The table gives the density, volume per atom and band gap calculated for 9 crystals that contain oxygen. The calculations were performed with SIESTA at the PW91 level. No calculation is involved in the mean atomic mass, which is fixed by the formula of each compound.

```
crystal     structure  density (g/cm³)  volume per atom (Å³)  mean atomic mass (u)  band gap (eV)
GaInO3            R3c              6.6                  11.6                  46.5           1.24
Ta2O5            Cmmm              7.5                  14.0                  63.1           2.04
Sr2Cu3I2O4     I4/mmm              5.0                  20.7                  62.2           0.00
Sr2TiSnO6        Pmm2              5.5                  13.3                  43.8           1.96
Ba2HfReO6      P4/mmm              8.7                  14.0                  73.5           0.00
LiGaO2            R3m              4.0                  11.4                  27.2           0.71
Ba2PbO4        I4/mmm              7.0                  18.6                  78.0           0.96
HfTiO4         I4_1/a              7.4                  10.8                  48.4           3.17
VInO4            Cmmm              5.4                  11.7                  38.3           0.53
```

Crystals with a larger volume per atom tend to have a higher mean atomic mass as well. A deviation is observed for VInO4 compared with HfTiO4. Its volume per atom is larger (11.7 Å³ against 10.8 Å³), but its mean atomic mass (38.3 u) is lower than that of HfTiO4 (48.4 u). Among the crystals considered, Sr2Cu3I2O4 has the largest volume per atom, at 20.7 Å³, while the smallest volume per atom, 10.8 Å³, is obtained for HfTiO4.

The band gaps obtained with PW91 are usually underestimated relative to measurement.